Values of density and effective electron mass for crystals that contain silicon

The table lists density and effective electron mass for 10 crystals that contain silicon. All values were calculated with LDA in the unnamed plane-wave code.

```
crystal     structure  density (g/cm³)  electron mass (mₑ)
SiGeSn2O8        Immm            6.402                0.25
SiGe2SnO8        C2/m            6.205                0.28
ZnAl2SiO6        I4/m            4.154                0.34
Si3Ge3N8         Imm2            5.517                0.36
Si3N4            P31c            3.226                0.70
Ti3SiC4         P-43m            3.814                0.75
HfSi5N8           I-4            4.985                0.87
ThSiO4       I4_1/amd            6.867                1.16
NbAlSiGeO8      I-4m2            4.872                1.54
YNbSiGeO8       I-4m2            5.098                2.26
```

In this table the density and the effective electron mass show no clear relation. The density ranges from 3.226 g/cm³ for Si3N4 to 6.867 g/cm³ for ThSiO4.